The following table contains calculated Poisson's ratio, bulk modulus, Debye temperature and volume per atom for 15 crystals of space group Imm2. The calculations used MACE-MPA-0+D3(BJ) as implemented in MACE.

| crystal | Poisson's ratio | bulk modulus (GPa) | elastic Debye temperature (K) | volume per atom (Å³) |
|---|---|---|---|---|
| MgHg4Te5 | 0.351 | 39.08 | 139.60 | 34.919 |
| BeHg4Te5 | 0.349 | 42.68 | 145.61 | 32.185 |
| Al2SeS2 | 0.279 | 46.74 | 338.65 | 22.199 |
| Mg6SiGeSn | 0.271 | 56.52 | 373.94 | 22.019 |
| Al3SbAs2 | 0.321 | 77.29 | 321.95 | 24.437 |
| BaMgMnO3 | 0.259 | 90.39 | 433.17 | 14.063 |
| SrSc2TiO6 | 0.333 | 117.76 | 462.68 | 12.468 |
| Si2SnCO8 | 0.382 | 126.52 | 427.39 | 10.357 |
| Mg3Zn4O7 | 0.355 | 132.25 | 453.61 | 12.018 |
| Ga2InN3 | 0.276 | 147.13 | 491.86 | 12.657 |
| Zn3Be2O5 | 0.313 | 150.58 | 557.97 | 9.689 |
| TaNbSb2 | 0.293 | 162.71 | 332.32 | 20.838 |
| YScInN3 | 0.241 | 183.59 | 603.39 | 12.765 |
| LaYAl2O6 | 0.255 | 193.40 | 658.72 | 10.618 |
| TaNbP2 | 0.280 | 261.36 | 511.90 | 15.043 |

Of the crystals listed, MgHg4Te5 has the largest volume per atom (34.919 Å³) and Zn3Be2O5 the smallest (9.689 Å³). The table shows a tendency for the Debye temperature and the volume per atom to vary in opposite directions. YScInN3 departs from this tendency: its Debye temperature is higher than that of Si2SnCO8 (603.39 K against 427.39 K), yet its volume per atom is larger (12.765 Å³ against 10.357 Å³). Another exception concerns TaNbP2 and Mg3Zn4O7. The Debye temperature of TaNbP2, 511.90 K, is higher than that of Mg3Zn4O7, 453.61 K, yet the volume per atom of TaNbP2, 15.043 Å³, is larger than that of Mg3Zn4O7, 12.018 Å³. Averaged over the 6 crystals that contain oxygen, the volume per atom is 11.536 Å³. Over the other crystals it is 21.896 Å³.